# Calculated formation energy, shear modulus and Debye temperature for crystals of space group P2/m

The formation energy, shear modulus and Debye temperature in the following table were computed in MACE 0.3.16 with MACE-MPA-0, for 15 crystals of space group P2/m.

| crystal | formation energy (eV/atom) | shear modulus (GPa) | elastic Debye temperature (K) |
|---|---|---|---|
| CoNi2Cu | 0.0770 | 86.9 | 465 |
| Co3Ni | 0.0004 | 98.3 | 496 |
| Fe3Co2Ni | -0.0099 | 78.2 | 455 |
| Fe3Co2Ni7 | -0.0676 | 99.6 | 505 |
| Ti2FeMo | -0.0802 | 64.0 | 413 |
| In2NiCu | -0.1004 | 38.9 | 279 |
| Ge4Te2SeS | -0.1393 | 32.6 | 275 |
| Al2CoCu | -0.1909 | 58.0 | 453 |
| Ta12AlAgPt2 | -0.2015 | 83.6 | 293 |
| Ti3Nb2Ru5 | -0.5376 | 67.0 | 366 |
| Ti3Ta2Ru5 | -0.5998 | 63.9 | 325 |
| YScInN3 | -1.0930 | 99.7 | 565 |
| HfZn4SnO8 | -2.0255 | 57.2 | 424 |
| LaYCu2O4 | -2.4809 | 35.6 | 344 |
| Hf3GeO8 | -3.1706 | 98.9 | 495 |

On the whole, the shear modulus tends to be higher where the Debye temperature is higher. Compare Al2CoCu and Ta12AlAgPt2: the Debye temperature is higher for Al2CoCu (453 K, against 293 K), but the shear modulus is lower (58.0 GPa, against 83.6 GPa). On average, the shear modulus is 54.9 GPa for the 4 crystals that contain copper and 76.6 GPa for the remaining ones. The shear modulus ranges from 32.6 GPa for Ge4Te2SeS to 99.7 GPa for YScInN3.